Here we gather the calculated distance to the site's neighbours and maximum gap near the Fermi level of 11 point defects in crystals that contain tin. Every value was obtained with r2SCAN using VASP.

<table>
<tr><th>crystal</th><th>crystal structure</th><th>defect</th><th>mean distance to neighbours (Å)</th><th>max. gap near the Fermi level (eV)</th></tr>
<tr><td>Hf2GeSnO6</td><td>–</td><td>Zr-doped, sheet, cell of 30 atoms</td><td>2.10</td><td>3.440</td></tr>
<tr><td>BaHf2SnO6</td><td>Pmm2</td><td>8.33% F</td><td>2.22</td><td>3.316</td></tr>
<tr><td>Mg4Si2GeSnN8</td><td>P1</td><td>Ga-doped, cell of 32 atoms</td><td>1.93</td><td>2.918</td></tr>
<tr><td>SnO2</td><td>–</td><td>4.17% P, sheet</td><td>2.53</td><td>1.652</td></tr>
<tr><td>Cd2SnO4</td><td>Pbam</td><td>Cu-doped, cell of 28 atoms</td><td>2.24</td><td>0.798</td></tr>
<tr><td>ZrSn2S6</td><td>–</td><td>8.33% P, sheet</td><td>2.62</td><td>0.746</td></tr>
<tr><td>Sn3N4</td><td>P31c</td><td>C-doped, cell of 28 atoms</td><td>2.11</td><td>0.734</td></tr>
<tr><td>MgGa2SnAs4</td><td>I-42m</td><td>Tl-doped, cell of 32 atoms</td><td>2.68</td><td>0.629</td></tr>
<tr><td>Si11Sn</td><td>Cm</td><td>4.55% Ga</td><td>2.40</td><td>0.416</td></tr>
<tr><td>Si3Ge4Sn</td><td>Cm</td><td>Bi-doped, cell of 32 atoms</td><td>2.71</td><td>0.272</td></tr>
<tr><td>Cu2ZnSnS4</td><td>I-42m</td><td>Hg-doped, cell of 32 atoms</td><td>2.54</td><td>0.269</td></tr>
</table>

The table suggests that the distance to the site's neighbours runs against the maximum gap near the Fermi level, so that a larger maximum gap near the Fermi level generally goes along with a smaller distance to the site's neighbours. Compare SnO2 with 4.17% P with C-doped Sn3N4: SnO2 with 4.17% P has the larger maximum gap near the Fermi level, 1.652 eV against 0.734 eV, while its distance to the site's neighbours of 2.53 Å is larger than the 2.11 Å of C-doped Sn3N4. Zr-doped Hf2GeSnO6 stands out with a maximum gap near the Fermi level of 3.440 eV, the largest in the table, while the maximum gap near the Fermi level of Hg-doped Cu2ZnSnS4, at 0.269 eV, is the smallest.